## Computed net spin moments per atom for crystals that contain cobalt

Listed below are the net spin moments per atom of 10 crystals that contain cobalt, as calculated with optB86b-vdW in VASP. Prior to these calculations, the structures were relaxed with PBE. No calculation is required for the mean atomic mass, which is determined by the formula.

| crystal | net moment per atom (μB) | mean atomic mass (u) |
|---|---|---|
| TiAl2Co3 (Pmma) | 0.140 | 46.44 |
| Al2CoRh (P4/mmm) | 0.052 | 53.95 |
| CaCoPdAs2 (I-4m2) | 0.000 | 71.05 |
| FeCo3 (Pmm2) | 1.787 | 58.16 |
| CaCoPdP2 (I-4m2) | 0.000 | 53.48 |
| CaCoPdSb2 (I-4m2) | 0.000 | 89.79 |
| MnFe2Co2NiPdPt (R3m) | 1.734 | 80.59 |
| CoPd3B2 (Fmm2) | 0.173 | 66.64 |
| Co4GeSn (P-6m2) | 0.355 | 71.18 |
| Al2CoPt (P4/mmm) | 0.191 | 76.99 |

Averaged over the 3 crystals that contain calcium, the net spin moment per atom is 0.000 μB. For the other crystals, the average is 0.633 μB. For the crystals considered here, mean atomic mass and net spin moment per atom vary largely independently of each other.